Calculated mean nearest-neighbour distance and electron affinity of films with (010) faces

The calculations used r2SCAN in the unnamed plane-wave code and cover 11 films with (010) faces. For each, the table gives the mean nearest-neighbour distance and electron affinity.

| crystal | crystal structure | film | mean nearest-neighbour distance (Å) | electron affinity (eV) |
|---|---|---|---|---|
| Sc2TiSiO7(010) | Cm | 4.3 Å | 1.77 | 1.82 |
| Sn2Te5(010) | C2/m | 6.4 Å | 2.86 | 4.41 |
| Cd2HgSeS2(010) | Cm | 8.3 Å | 2.51 | 4.45 |
| Na5LiC6(010) | Imm2 | 12.1 Å | 1.88 | 1.14 |
| AlIn4Sb5(010) | Cm | 4.6 Å | 2.73 | 3.68 |
| SnSiO4(010) | Cmmm | 9.6 Å | 1.84 | 5.23 |
| V2Mn2O7(010) | C2/m | 8.5 Å | 1.77 | 4.41 |
| MgCd4Te4S(010) | Cm | 6.9 Å | 2.67 | 3.58 |
| NiWO4(010) | P2/c | 16.9 Å | 1.85 | 6.09 |
| AlGaIn2P4(010) | Cm | 6.0 Å | 2.39 | 4.73 |
| Ta2O5(010) | Pmmn | 19.7 Å | 1.91 | 4.33 |

The electron affinity is almost equal for Cd2HgSeS2(010) (4.45 eV) and V2Mn2O7(010) (4.41 eV), whereas the mean nearest-neighbour distance is 2.51 Å and 1.77 Å, respectively. For these crystals, knowing the electron affinity says little about the mean nearest-neighbour distance.